# Table of distance to the site's neighbours, density of states near the Fermi level and change in volume per atom for point defects in crystals that contain molybdenum

Below are 10 point defects in crystals that contain molybdenum with their distance to the site's neighbours, density of states near the Fermi level and change in volume per atom. The values come from calculations with PBEsol, run in Quantum ESPRESSO 7.5.

```
crystal	crystal structure	defect	mean distance to neighbours (Å)	DOS within 0.4 eV of the Fermi level (states/eV per atom)	change in volume (%)
TiMo3	Pm-3n	Ta-doped, cell of 32 atoms	2.912	0.9	0.551
TaRuWMo	F-43m	Pt-doped, cell of 32 atoms	2.768	0.8	0.421
Ru6WMo	P-6m2	8.33% Ag	2.727	0.8	1.083
ZrMo2	cubic Laves	25% Nb	2.699	0.8	2.328
WMoN2	P-6m2	16.7% Sn	2.671	0.5	4.818
NiMo	P4/mmm	12.5% W, +1.6% biaxial strain in the (001) plane	2.633	1.0	0.086
TaMoCN	R3m	Ge-doped, cell of 28 atoms	2.502	0.4	4.324
HfMoN2	P-6m2	Nb-doped, cell of 36 atoms	2.276	0.3	-0.539
TiMoC2	R-3m	N-doped, cell of 28 atoms	2.189	0.3	-0.179
TiRuMo2N2	Imm2	25% W	2.094	0.5	0.255
```

Crystals with a higher density of states near the Fermi level mostly have a larger distance to the site's neighbours. One exception is NiMo with 12.5% W. It has a higher density of states near the Fermi level than Pt-doped TaRuWMo (1.0 states/eV per atom against 0.8 states/eV per atom), but a smaller distance to the site's neighbours (2.633 Å against 2.768 Å).